## Crystals that contain niobium compared by Poisson's ratio, elastic constant C12 and density

The table below gives the calculated Poisson's ratio, elastic constant C12 and density of 9 crystals that contain niobium, obtained with PBEsol in VASP.

| crystal | Poisson's ratio | C12 (GPa) | density (g/cm³) |
|---|---|---|---|
| NbSi3C4 (P-4m2) | 0.305 | 52 | 4.149 |
| ScNbGe2O8 (I-4m2) | 0.319 | 88 | 5.089 |
| Nb2Al3Ni (P6_3/mmc) | 0.224 | 71 | 6.175 |
| NbRhSi (half-Heusler) | 0.323 | 163 | 7.452 |
| NbAlRu2 (Heusler) | 0.285 | 160 | 9.316 |
| NbRuBi (half-Heusler) | 0.357 | 125 | 11.054 |
| TaNbC (P3m1) | 0.288 | 159 | 11.536 |
| NbPtMo2 (P4/mmm) | 0.367 | 261 | 12.712 |
| NbPtRu2 (P4/mmm) | 0.258 | 201 | 14.018 |

The highest elastic constant C12 belongs to NbPtMo2 (261 GPa), the lowest elastic constant C12 to NbSi3C4 (52 GPa). Crystals with a higher density tend to have a higher elastic constant C12 as well. Compare NbRuBi and NbRhSi: 11.054 g/cm³ against 7.452 g/cm³ for the density, but 125 GPa against 163 GPa for the elastic constant C12, so the elastic constant C12 of NbRuBi is lower despite its higher density.